# Mean nearest-neighbour distance, density and band gap for a set of crystals of space group Cm that contain nitrogen

For 9 crystals of space group Cm that contain nitrogen, we calculated the mean nearest-neighbour distance, density and band gap with PBEsol, using CP2K. The results are collected in the table below.

```
crystal	mean nearest-neighbour distance (Å)	density (g/cm³)	band gap (eV)
Ta3WC2N2	2.195	15.170	0.0
Y3Sc2BN6	2.009	4.883	0.5
Y3Sc2GaN6	2.232	5.558	0.3
Al3Ga2InN6	1.926	4.955	1.8
YInB2N4	1.686	4.747	0.6
In6Sb2As2PN	2.507	5.664	0.0
AlIn4As4N	2.419	5.518	0.0
Y3Sc2AlN6	2.220	5.163	0.2
HfSiCN	1.974	8.879	0.0
```

As a rule, the density tends to be lower where the band gap is larger. Compare Y3Sc2GaN6 and AlIn4As4N: Y3Sc2GaN6 has a larger band gap, 0.3 eV against 0.0 eV, and still its density of 5.558 g/cm³ is higher than the 5.518 g/cm³ of AlIn4As4N.

Keep in mind that PBEsol usually gives band gaps that are smaller than measured.